Calculations with rSCAN, carried out in VASP, provided the band gap, effective hole mass and effective electron mass of the 13 crystals that contain indium given in the table. All calculations were performed on structures previously relaxed with PBE. The mean atomic mass is not a calculated quantity. It follows directly from the chemical formula.

| crystal | structure | band gap (eV) | mean atomic mass (u) | hole mass (mₑ) | electron mass (mₑ) |
|---|---|---|---|---|---|
| Al3In2Sb4As | Imm2 | 0.71 | 87.25 | 0.12 | 0.064 |
| GaInN2 | P3m1 | 0.54 | 53.14 | 0.20 | 0.072 |
| GaIn2BN4 | Cm | 0.62 | 45.78 | 0.26 | 0.119 |
| InBN2 | R3m | 1.05 | 38.41 | 0.35 | 0.174 |
| YSc2In2N5 | R3m | 1.15 | 47.85 | 0.44 | 0.416 |
| ScInN2 | P-3m1 | 1.11 | 46.95 | 0.44 | 0.423 |
| Al2Ga3InN6 | P3m1 | 1.25 | 38.50 | 0.68 | 0.217 |
| Lu2GaInO6 | P-6m2 | 2.60 | 63.05 | 1.21 | 0.362 |
| Sc2GaInO6 | P-6m2 | 2.71 | 37.04 | 1.29 | 0.410 |
| GaInBi2O6 | P-6m2 | 1.63 | 69.85 | 1.36 | 0.417 |
| In2Ge2O7 | C2/m | 2.34 | 44.26 | 1.41 | 0.246 |
| GaInBi2O6 | R3 | 3.46 | 69.85 | 2.80 | 0.972 |
| Al2GaInO6 | Cm | 3.17 | 33.45 | 3.46 | 0.313 |

In general, a larger effective hole mass is accompanied by a larger band gap. An exception to this trend is GaInBi2O6 (P-6m2): its effective hole mass is larger than that of Lu2GaInO6 (1.36 mₑ vs 1.21 mₑ), yet its band gap is smaller (1.63 eV vs 2.60 eV).

With 3.46 eV, GaInBi2O6 (R3) has the largest band gap of all crystals in the table, whereas the band gap of GaInN2 is smallest, at 0.54 eV. Averaged over the 6 crystals that contain oxygen, the band gap is 2.65 eV. For the other crystals, the average is 0.92 eV.